Density and lattice parameter a of crystals with the zinc-blende structure

Here we turn to 8 crystals with the zinc-blende structure. Their density and lattice parameter a, as calculated with SG4 in VASP, are listed in the table that follows. The column for the mean atomic mass requires no calculation, as it is given by the formula of each crystal.

| crystal | density (g/cm³) | a (Å) | mean atomic mass (u) |
|---|---|---|---|
| HgTe | 7.88 | 6.5148 | 164 |
| HgSe | 8.00 | 6.1454 | 140 |
| InSb | 5.68 | 6.5149 | 118 |
| HgS | 7.58 | 5.8868 | 116 |
| ZnTe | 5.75 | 6.0631 | 96 |
| InAs | 5.60 | 6.0840 | 95 |
| GaAs | 5.32 | 5.6507 | 72 |
| AlAs | 3.72 | 5.6662 | 51 |

In the table, HgSe has the highest density and AlAs the lowest, with values of 8.00 g/cm³ and 3.72 g/cm³ respectively. In most cases, a crystal with a higher density also has a higher mean atomic mass, though this should be read as a tendency rather than a strict rule. The tendency does not hold for HgSe and HgTe. With a higher density (8.00 g/cm³ against 7.88 g/cm³), HgSe still has a lower mean atomic mass (140 u against 164 u). Dividing the mean atomic mass by the volume per atom gives the density. In units of u and Å³ this ratio must be multiplied by 1.6605 to express the density in g/cm³. The 3 crystals that contain mercury have a mean density of 7.82 g/cm³, while the remaining ones average 5.21 g/cm³.